A look at density of states near the Fermi level and Fermi velocity in crystals of three elements

What follows are the calculated density of states near the Fermi level and Fermi velocity of 9 crystals of three elements. The method was LDA, and the program was Elk. The geometries used here were relaxed in advance with PBEsol. No calculation was needed for the mean atomic mass. The chemical formula fixes it.

```
crystal  structure  mean atomic mass (u)  DOS within 0.2 eV of the Fermi level (states/eV per atom)  mean Fermi velocity (×10⁵ m/s)
TiVAl2      P4/mmm                  38.2                                                       0.78                           3.650
TiVSi2        Pmmm                  38.7                                                       0.70                           3.665
Al2AsP        R-3m                  40.0                                                       0.32                           7.167
TiNbN2      P4/mmm                  42.2                                                       0.43                           8.368
LiGdAg2     P4/mmm                  95.0                                                       0.85                           4.032
InBiS2       P-6m2                  97.0                                                       0.23                           3.969
NbWMo2     Heusler                 117.2                                                       0.48                           7.282
Ag2AuSn       P3m1                 132.9                                                       0.30                          11.130
TaWMo2     Heusler                 139.2                                                       0.46                           7.388
```

As a rule, the Fermi velocity is higher where the mean atomic mass is higher. InBiS2 and Al2AsP go against this tendency. InBiS2 has the higher mean atomic mass, 97.0 u against 40.0 u. Yet its Fermi velocity is lower, 3.969 ×10⁵ m/s against 7.167 ×10⁵ m/s. The Fermi velocity spans a range from 3.650 ×10⁵ m/s for TiVAl2 to 11.130 ×10⁵ m/s for Ag2AuSn.